### Results for crystals that contain magnesium: formation energy and density of states near the Fermi level

The following table lists 8 crystals that contain magnesium together with their formation energy and density of states near the Fermi level, values that were obtained from vdW-DF calculations carried out in SIESTA 5.4.2.

```
crystal         structure  formation energy (eV/atom)  DOS within 0.2 eV of the Fermi level (states/eV per atom)
MgTaO3   cubic perovskite                      −2.553                                                        0.3
MgZn2         cubic Laves                      −0.152                                                        0.2
LaMg3               Fm-3m                      −0.127                                                        0.5
LiMgH2             P4/mmm                      −0.086                                                        0.2
YMg3                Fm-3m                      −0.085                                                        0.5
CaMg3               Fm-3m                      −0.076                                                        0.6
SrMg3               Fm-3m                      −0.062                                                        0.7
Li2Mg         cubic Laves                      −0.010                                                        0.5
```

Of all the crystals listed, Li2Mg shows the highest formation energy (−0.010 eV/atom), while the lowest formation energy belongs to MgTaO3 (−2.553 eV/atom). Looking across the table, the formation energy is mostly higher where the density of states near the Fermi level is higher, even if this does not hold for every pair of crystals. An exception can be seen in CaMg3 compared with Li2Mg, since CaMg3 has a higher density of states near the Fermi level (0.6 states/eV per atom as opposed to 0.5 states/eV per atom) but a lower formation energy (−0.076 eV/atom as opposed to −0.010 eV/atom).